The table below lists the electron affinity, minimum direct gap and ionisation energy of 11 films with (100) faces, which I calculated with HSE06@PBE in GPAW 26.7.0. I should add that the structures themselves were relaxed earlier with PBE, not with the method used for these values.

| crystal | crystal structure | film | electron affinity (eV) | minimum direct gap (eV) | ionisation energy (eV) |
|---|---|---|---|---|---|
| MgF2(100) | rutile | 7.0 Å | 2.75 | 8.7 | 11.319 |
| GeO2(100) | rutile | 9.0 Å | 6.17 | 3.6 | 9.768 |
| HgWTeO6(100) | P-42_1m | 8.0 Å | 4.85 | 3.8 | 8.578 |
| GeSnO4(100) | Pmn2_1 | 4.6 Å | 6.67 | 1.5 | 8.161 |
| Li3PS4(100) | I-42m | 14.0 Å | 3.40 | 3.1 | 6.523 |
| GaInP2(100) | Pmn2_1 | 6.1 Å | 4.12 | 2.2 | 5.947 |
| In2SeS(100) | Pmn2_1 | 6.1 Å | 4.52 | 1.4 | 5.904 |
| AlIn2AsP2(100) | Imm2 | 8.3 Å | 3.64 | 2.1 | 5.748 |
| AlIn2As3(100) | I-4m2 | 4.3 Å | 3.36 | 2.2 | 5.556 |
| In3SbAsP(100) | – | 9 Å, As at the surface | 3.95 | 1.1 | 5.004 |
| Si2Sn(100) | I-4m2 | 8.3 Å, H-capped | 3.40 | 1.4 | 4.843 |

At one end of the range in minimum direct gap stands MgF2(100) with 8.7 eV, at the other In3SbAsP(100) with 1.1 eV. On the whole, crystals with a higher ionisation energy also have a larger minimum direct gap, though the rule is not strict. Not every pair fits. For GeSnO4(100) and AlIn2As3(100) the ionisation energy is 8.161 eV and 5.556 eV, the minimum direct gap 1.5 eV and 2.2 eV, so GeSnO4(100) has the smaller minimum direct gap in spite of its higher ionisation energy. The mean minimum direct gap is 1.8 eV for the 5 crystals that contain indium and 3.7 eV for all others.